Below you will find 6 films with (11-20) faces that contain carbon. Their minimum direct gap, ionisation energy and surface energy were calculated with PBEsol, and the unnamed code was the program used.

| crystal | crystal structure | film | minimum direct gap (eV) | ionisation energy (eV) | surface energy (J/m²) |
|---|---|---|---|---|---|
| HfSiC2(11-20) | R3m | 9.8 Å | 0.961 | 3.78 | 1.5 |
| Hf2CN4(11-20) | P-3m1 | 5.3 Å | 1.775 | 4.85 | 1.5 |
| WMoSi2C4(11-20) | P3m1 | 4.6 Å | 0.282 | 4.89 | 2.2 |
| In2CS(11-20) | P3m1 | 7.6 Å | 0.564 | 4.98 | 0.8 |
| Si9C(11-20) | R3m | 3.7 Å | 0.705 | 5.19 | 0.9 |
| AlInCO(11-20) | P3m1 | 3.5 Å | 1.572 | 5.37 | 0.6 |

Looking down the column, WMoSi2C4(11-20) has the highest surface energy in the table (2.2 J/m²), while AlInCO(11-20) has the lowest (0.6 J/m²). One trend stands out: when the ionisation energy is higher, the surface energy is in most cases lower. Exceptions do occur, such as WMoSi2C4(11-20) compared with HfSiC2(11-20). With 4.89 eV against 3.78 eV, WMoSi2C4(11-20) has the higher ionisation energy, but its surface energy (2.2 J/m²) is higher than that of HfSiC2(11-20) (1.5 J/m²).